## Table of density of states near the Fermi level and net spin moment per atom for films that contain nickel

The table lists the density of states near the Fermi level and net spin moment per atom of 8 films that contain nickel, all calculated with PBEsol in Quantum ESPRESSO.

```
crystal,crystal structure,film,DOS within 0.2 eV of the Fermi level (states/eV per atom),net moment per atom (μB)
FeNi(001),C2/m,12.8 Å,0.89,1.692
Fe4Ni(010),Fmmm,5.9 Å,0.93,2.252
GaNi3(111),Cu3Au type,4.1 Å,1.29,0.303
Al5Fe2Ni7(110),–,"14 Å, Fe at the surface",0.64,0.522
ZrCoNiSi2(100),I-4m2,3.7 Å,0.68,0.000
NiPt(110),P4/mmm,9.5 Å,1.55,0.573
Fe2Ni(110),I4/mmm,3.5 Å,1.08,2.182
NiPd(11-20),WC type,5.3 Å,1.71,0.574
```

No crystal in the table exceeds NiPd(11-20) in density of states near the Fermi level (1.71 states/eV per atom), and none falls below Al5Fe2Ni7(110) (0.64 states/eV per atom). The net spin moment per atom and the density of states near the Fermi level show no evident connection here. The 4 crystals that contain iron have a mean density of states near the Fermi level of 0.89 states/eV per atom, the remainder one of 1.31 states/eV per atom.